Using VASP with PBEsol, we obtained the formation energy, density and volume per atom of 10 crystals of space group Cm, listed in the table below.

| crystal | formation energy (eV/atom) | density (g/cm³) | volume per atom (Å³) |
|---|---|---|---|
| In5Ag3Au2Sn2 | -0.01 | 9.8 | 21.700 |
| Sc3ZrHf4Si4Ge4 | -0.86 | 7.9 | 17.554 |
| Sn2Pb3Se4S | -0.50 | 7.4 | 26.998 |
| Hf3TeSe4S | -1.28 | 7.4 | 25.243 |
| Cd3Hg2Te4S | -0.29 | 6.6 | 32.328 |
| Ga2InAs3 | -0.26 | 5.4 | 24.465 |
| Si3Ge5SnPb | 0.11 | 5.3 | 24.253 |
| AlMoB3 | -0.08 | 5.1 | 10.098 |
| Si2GeC2 | 0.11 | 4.1 | 12.244 |
| Si8Ge3C5 | 0.20 | 3.8 | 13.576 |

The formation energy spans from -1.28 eV/atom for Hf3TeSe4S to 0.20 eV/atom for Si8Ge3C5. As the formation energy grows, the density tends to fall, though not in every case. Compare In5Ag3Au2Sn2 and Cd3Hg2Te4S: the formation energy is -0.01 eV/atom for In5Ag3Au2Sn2 and -0.29 eV/atom for Cd3Hg2Te4S, while the density is 9.8 g/cm³ and 6.6 g/cm³. Against the tendency, the density of In5Ag3Au2Sn2 is higher. Crystals that contain sulfur (3 in the table) reach a mean formation energy of -0.69 eV/atom, compared with -0.11 eV/atom for the rest.